### Table of ionisation energy and band gap for films that contain nitrogen

The ionisation energy and band gap of 10 films that contain nitrogen were calculated with LDA. The program was CP2K. The results are in the table. The atomic positions and cells had already been relaxed with PBEsol.

| crystal | crystal structure | film | ionisation energy (eV) | band gap (eV) |
|---|---|---|---|---|
| NaN3(100) | C2/m | 8.9 Å | 5.78 | 4.0 |
| TiSiN2O(010) | Cc | 5.8 Å | 5.56 | 1.9 |
| ZnGeN2(010) | P2_1/c | 15.9 Å | 6.18 | 1.6 |
| GaN(110) | zinc blende | 11.1 Å | 6.09 | 1.5 |
| YScInN3(110) | I4mm | 7.0 Å | 4.08 | 0.9 |
| AlGaAsN(11-20) | P3m1 | 5.3 Å | 5.12 | 0.8 |
| Sc3Ga2N5(110) | I4/mmm | 6.6 Å | 4.32 | 0.8 |
| YGa2InN4(010) | – | 12 Å, Y at the surface | 3.34 | 0.7 |
| Y2Sc2InN5(010) | Immm | 9.3 Å | 4.06 | 0.6 |
| Ga2AsN(11-20) | R3m | 7.1 Å | 5.01 | 0.5 |

There is a trend. A higher ionisation energy tends to go with a larger band gap. Not every pair follows the trend. Take ZnGeN2(010) and NaN3(100), with an ionisation energy of 6.18 eV and 5.78 eV. The band gap values are 1.6 eV and 4.0 eV. So the band gap of ZnGeN2(010) is smaller, against the trend.